### Ionisation energy and electron affinity of films that contain magnesium

Here are ionisation energy and electron affinity for 6 films that contain magnesium. Every value was calculated with rev-vdW-DF2, using VASP 6.6.1. All calculations start from structures already relaxed with PBEsol.

| crystal | crystal structure | film | ionisation energy (eV) | electron affinity (eV) |
|---|---|---|---|---|
| NaMgAs(001) | P4/nmm | 14.2 Å | 3.23 | 2.3 |
| LiMgN(101) | – | 12 Å, Li at the surface | 3.45 | 2.3 |
| Li3Mg4CuN4(101) | – | 12 Å, Cu at the surface | 3.63 | 2.6 |
| Li3Mg4AgN4(101) | – | 12 Å, Ag at the surface | 3.41 | 3.3 |
| MgZnO2(10-10) | R-3m | 5.2 Å | 4.24 | 3.6 |
| MgPbO3(11-20) | R3c | 10.8 Å | 7.17 | 6.3 |

Of all entries, MgPbO3(11-20) shows the highest ionisation energy, 7.17 eV, and NaMgAs(001) the lowest, 3.23 eV. By and large, the ionisation energy is higher for crystals whose electron affinity is larger. Li3Mg4AgN4(101) goes against this: its electron affinity is larger than that of LiMgN(101) (3.3 eV against 2.3 eV), yet its ionisation energy is lower, 3.41 eV against 3.45 eV. Averaged over the 3 crystals that contain lithium, the ionisation energy is 3.50 eV, compared with 4.88 eV for the rest.